### Films that contain nickel compared by density of states near the Fermi level and work function

For 11 films that contain nickel the table gives density of states near the Fermi level and work function, each value calculated at the RPBE level with SIESTA. All crystal structures had been relaxed with PBEsol before these calculations were run.

| crystal | crystal structure | film | DOS within 0.2 eV of the Fermi level (states/eV per atom) | work function (eV) |
|---|---|---|---|---|
| NiIrSi2(110) | Pmm2 | 8.9 Å | 0.3 | 4.70 |
| Al4Ni3(001) | C2/m | 9.0 Å | 0.6 | 4.07 |
| Ni3Sn(0001) | P6_3/mmc | 4.2 Å | 1.4 | 4.34 |
| NiRu(110) | P4/mmm | 7.2 Å | 1.7 | 4.55 |
| FeNi(110) | P4/mmm | 5.3 Å | 1.0 | 4.12 |
| Ni3Si(111) | Cu3Au type | 4.0 Å | 1.1 | 4.66 |
| ZrTiNiSi3(010) | Amm2 | 5.6 Å | 1.0 | 3.90 |
| Ni2AsP(010) | C2/m | 5.2 Å | 0.7 | 4.54 |
| NiSi(001) | Pnma | 8.3 Å | 0.4 | 4.15 |
| NiRuSi2(110) | P4/mmm | 4.1 Å | 0.4 | 4.69 |
| NiCu(11-20) | R-3m | 6.2 Å | 1.0 | 4.01 |

If you try to line up the densities of states near the Fermi level against the work functions, no clear pattern comes out for these crystals. NiIrSi2(110) comes out with the largest work function in the table, 4.70 eV, while ZrTiNiSi3(010) has the smallest, 3.90 eV.